# Computed minimum optical phonon frequency and shear modulus in crystals of four elements

The table lists 11 crystals of four elements with their minimum optical phonon frequency and shear modulus, all calculated with MACE-MPA-0+D3(BJ) in MACE.

```
crystal            min. optical phonon at Γ (cm⁻¹)  shear modulus (GPa)
La2HSe2I (Pmm2)                              26.47                24.04
BiSb3Te3Se3 (R3m)                            22.42                17.21
HfTiAs2Br2 (Pm)                              77.04                18.34
MgZnCd2O4 (P3m1)                             33.05                23.05
SiGe3N4O2 (P1)                              141.46                61.14
LaSc2GaO6 (R3)                              119.32                66.63
Ga2InSb2As (Cm)                              36.31                22.43
Ga4SbAs2P (P3m1)                             44.32                33.21
LaGaB2O6 (R3)                               102.32                30.51
ZnAl4CdO8 (F-43m)                           156.27                77.17
NaGeNO (Pca2_1)                             112.72                44.64
```

The minimum optical phonon frequency ranges from 22.42 cm⁻¹ for BiSb3Te3Se3 up to 156.27 cm⁻¹ for ZnAl4CdO8. The minimum optical phonon frequency and the shear modulus tend to go together. A higher minimum optical phonon frequency usually comes with a higher shear modulus. One case against the tendency: HfTiAs2Br2 has a minimum optical phonon frequency of 77.04 cm⁻¹ and La2HSe2I one of 26.47 cm⁻¹, but the shear modulus of HfTiAs2Br2 (18.34 GPa) is lower than that of La2HSe2I (24.04 GPa). The 6 crystals that contain oxygen have a mean minimum optical phonon frequency of 110.86 cm⁻¹, the others one of 41.31 cm⁻¹.